The following values are calculated, not measured: Fermi velocities for 11 crystals of space group C2/m, obtained with PBEsol in FLEUR MaX-R8.1. The geometries used here come from an earlier relaxation with PBE. Unlike the other columns, the mean atomic mass is taken from the formula rather than from any calculation.

```
crystal  mean Fermi velocity (×10⁵ m/s)  mean atomic mass (u)
MnNi2Pt                           2.489                 91.85
CoNi2Pt                           2.526                 92.85
CoNi2Pd                           2.548                 70.68
NiPtRu2                           2.991                113.98
CoPt                              3.185                127.01
NiPtW2                            4.425                155.36
RhRu                              4.988                101.99
Se                                5.970                 78.97
Te                                6.475                127.60
AlCu                              9.565                 45.26
Ag                               13.843                107.87
```

MnNi2Pt shows the lowest Fermi velocity (2.489 ×10⁵ m/s), and Ag the highest (13.843 ×10⁵ m/s). I see no clear relation between the mean atomic mass and the Fermi velocity in this table. Of the crystals listed, 5 contain nickel. Their mean Fermi velocity is 2.996 ×10⁵ m/s, while the others have a mean of 7.338 ×10⁵ m/s.